We calculated the densities of states near the Fermi level of 14 crystals that contain tantalum with LDA. The runs were done in GPAW 26.7.0. The table below collects the results. Before computing these properties, we relaxed each structure with r2SCAN. We list the mean atomic mass for reference. It derives from the formula, not from the calculations.

```json
[
  {"crystal": "TaNbRe2 (C2/m)", "DOS within 0.2 eV of the Fermi level (states/eV per atom)": 0.58, "mean atomic mass (u)": 161.6},
  {"crystal": "Ta6AlNi (Pm-3)", "DOS within 0.2 eV of the Fermi level (states/eV per atom)": 1.39, "mean atomic mass (u)": 146.4},
  {"crystal": "Ta2NbMo3 (P4/mmm)", "DOS within 0.2 eV of the Fermi level (states/eV per atom)": 0.63, "mean atomic mass (u)": 123.8},
  {"crystal": "Ta4SnPbC4 (P3m1)", "DOS within 0.2 eV of the Fermi level (states/eV per atom)": 0.23, "mean atomic mass (u)": 109.8},
  {"crystal": "Ta3WC4 (Pm-3m)", "DOS within 0.2 eV of the Fermi level (states/eV per atom)": 0.36, "mean atomic mass (u)": 96.8},
  {"crystal": "TaCo6W (P4/mmm)", "DOS within 0.2 eV of the Fermi level (states/eV per atom)": 0.97, "mean atomic mass (u)": 89.8},
  {"crystal": "Ta3MoC4 (Pm-3m)", "DOS within 0.2 eV of the Fermi level (states/eV per atom)": 0.41, "mean atomic mass (u)": 85.9},
  {"crystal": "TaMo3CN (Cm)", "DOS within 0.2 eV of the Fermi level (states/eV per atom)": 0.57, "mean atomic mass (u)": 82.5},
  {"crystal": "Ta3VC4 (Pm-3m)", "DOS within 0.2 eV of the Fermi level (states/eV per atom)": 0.45, "mean atomic mass (u)": 80.2},
  {"crystal": "TiTa3C4 (Pm-3m)", "DOS within 0.2 eV of the Fermi level (states/eV per atom)": 0.30, "mean atomic mass (u)": 79.8},
  {"crystal": "TaNbN2 (Pmm2)", "DOS within 0.2 eV of the Fermi level (states/eV per atom)": 0.09, "mean atomic mass (u)": 75.5},
  {"crystal": "TiTa2C3 (Immm)", "DOS within 0.2 eV of the Fermi level (states/eV per atom)": 0.31, "mean atomic mass (u)": 74.3},
  {"crystal": "ZrTiTa2N4 (Pmm2)", "DOS within 0.2 eV of the Fermi level (states/eV per atom)": 0.36, "mean atomic mass (u)": 69.6},
  {"crystal": "TaVN2 (Amm2)", "DOS within 0.2 eV of the Fermi level (states/eV per atom)": 0.12, "mean atomic mass (u)": 65.0}
]
```

In most cases, the crystals with a higher density of states near the Fermi level also have a higher mean atomic mass. An exception appears for Ta3VC4 and Ta4SnPbC4. Their densities of states near the Fermi level are 0.45 states/eV per atom and 0.23 states/eV per atom, so the density of states near the Fermi level of Ta3VC4 is higher. Their mean atomic masses are 80.2 u and 109.8 u, so the mean atomic mass of Ta3VC4 is lower. Ta6AlNi has the highest density of states near the Fermi level in the table, at 1.39 states/eV per atom. TaNbN2 has the lowest, at 0.09 states/eV per atom. TaNbRe2 and TaMo3CN have nearly the same density of states near the Fermi level, at 0.58 states/eV per atom and 0.57 states/eV per atom. Their mean atomic masses differ clearly, at 161.6 u and 82.5 u.